### Lead-doped crystals: substitution energy and maximum atomic spin moment

This table brings together 11 lead-doped crystals and their substitution energy and maximum atomic spin moment. The numbers come from PBE calculations run in GPAW 26.7.0.

```
crystal     crystal structure                      defect  substitution energy (eV)  max. spin moment of an atom (μB)
AlFeBi2O6                  R3  Pb-doped, cell of 30 atoms                     0.978                               3.9
Ga2In2SeS3                 Pm  Pb-doped, cell of 32 atoms                     1.148                               0.1
Ti2InFe4As               R-3m  Pb-doped, cell of 32 atoms                     1.191                               0.2
V3Al                    Pm-3n  Pb-doped, cell of 32 atoms                     1.305                               0.0
VCo2Sn                Heusler  Pb-doped, cell of 32 atoms                     1.421                               1.1
K2NaCl3                 P-3m1  Pb-doped, cell of 24 atoms                     3.317                               0.2
FePt2MoSn2                R3m  Pb-doped, cell of 24 atoms                     3.393                               3.1
Li2BrCl                P4/mmm  Pb-doped, cell of 32 atoms                     3.684                               0.2
KAlF4                   I-4m2  Pb-doped, cell of 48 atoms                     4.521                               0.2
TiFeO3                    R3c  Pb-doped, cell of 40 atoms                     5.835                               3.6
YAgF4                    R-3m  Pb-doped, cell of 24 atoms                     7.963                               0.2
```

Looking down the substitution energy column, the largest value belongs to Pb-doped YAgF4 (7.963 eV) and the smallest to Pb-doped AlFeBi2O6 (0.978 eV). We looked for a connection between the substitution energy and the maximum atomic spin moment in these data, but there is no clear one.

All defects here are neutral. Their energies refer to atoms exchanged with the pure elements.